## Net spin moments per atom in a set of crystals that contain chromium

For 6 crystals that contain chromium, I calculated net spin moments per atom with RPBE in GPAW 26.7.0, and the table collects them. All calculations start from structures already relaxed with PBEsol. Mean atomic mass in the table comes from the formula, not from the calculations.

```
crystal              mean atomic mass (u)  net moment per atom (μB)
CrF2 (P2_1/c)                          30                      1.33
Cr3SnO8 (C2/m)                         34                      0.50
Mg2Cr2P2BrCl (Cmm2)                    41                      1.00
MgCrPBr (Pmm2)                         47                      1.00
Nb5CrGa2 (P-4m2)                       82                      0.20
Sr2TiCrTe6 (P-3m1)                    104                      0.27
```

There is a tendency for net spin moment per atom and mean atomic mass to move in opposite directions: where the net spin moment per atom is larger, the mean atomic mass is usually lower. An exception shows up with MgCrPBr, whose net spin moment per atom of 1.00 μB is larger than that of Cr3SnO8 (0.50 μB). Its mean atomic mass, 47 u, is nonetheless higher than the 34 u of Cr3SnO8. Of all entries, CrF2 shows the largest net spin moment per atom, 1.33 μB, and Nb5CrGa2 the smallest, 0.20 μB.